## Exercise: minimum optical phonon frequency and elastic constant C11 for a set of crystals that contain carbon

We calculated the minimum optical phonon frequency and elastic constant C11 for 11 crystals that contain carbon with PET-OMAD-S in UPET. The results are given in the table.

```json
[
  {"crystal": "ZrTa4C5", "structure": "R-3m", "min. optical phonon at Γ (cm⁻¹)": 77.82, "C11 (GPa)": 493.6},
  {"crystal": "ZrTa2C3", "structure": "I4/mmm", "min. optical phonon at Γ (cm⁻¹)": 126.99, "C11 (GPa)": 471.2},
  {"crystal": "Ta2Nb2CN", "structure": "P3m1", "min. optical phonon at Γ (cm⁻¹)": 52.46, "C11 (GPa)": 385.0},
  {"crystal": "AlW4C3", "structure": "P6_3/mmc", "min. optical phonon at Γ (cm⁻¹)": 32.28, "C11 (GPa)": 356.4},
  {"crystal": "Hf2SiC", "structure": "R-3m", "min. optical phonon at Γ (cm⁻¹)": 118.37, "C11 (GPa)": 267.7},
  {"crystal": "AlCN2", "structure": "P6_3/mmc", "min. optical phonon at Γ (cm⁻¹)": 197.81, "C11 (GPa)": 266.2},
  {"crystal": "TiWSiC", "structure": "R3m", "min. optical phonon at Γ (cm⁻¹)": 139.11, "C11 (GPa)": 265.2},
  {"crystal": "NbGaC2", "structure": "P3m1", "min. optical phonon at Γ (cm⁻¹)": 46.87, "C11 (GPa)": 243.4},
  {"crystal": "Sc3C2I", "structure": "P-3m1", "min. optical phonon at Γ (cm⁻¹)": 81.30, "C11 (GPa)": 219.6},
  {"crystal": "Ge4PbC3", "structure": "P3m1", "min. optical phonon at Γ (cm⁻¹)": 60.84, "C11 (GPa)": 162.4},
  {"crystal": "Sc2Cd2P2C", "structure": "P-6m2", "min. optical phonon at Γ (cm⁻¹)": 70.02, "C11 (GPa)": 138.2}
]
```

In this table, the minimum optical phonon frequency and the elastic constant C11 showed no clear relation to each other.